Table of Debye temperature and elastic constant C13 for crystals that contain platinum

This table gives 8 crystals that contain platinum with their Debye temperature and elastic constant C13, calculated in LAMMPS with EAM.

```
crystal	elastic Debye temperature (K)	C13 (GPa)
AlCu3Pt (R3m)	242.98	64.73
NiCuPt (P3m1)	274.80	109.53
CoNi2Pt (R-3m)	314.24	124.18
Fe6CoPt (R-3m)	420.78	125.55
TaPtMo2 (P4_2/mmc)	335.34	161.93
Pt5Mo (P-62m)	217.38	175.85
AlCuPt2 (I-4m2)	286.70	184.74
Pd2Pt7 (P-31m)	247.78	227.18
```

Elastic constant C13 and Debye temperature are not clearly related here. Of all entries, Pd2Pt7 has the highest elastic constant C13, 227.18 GPa, and AlCu3Pt the lowest elastic constant C13, 64.73 GPa.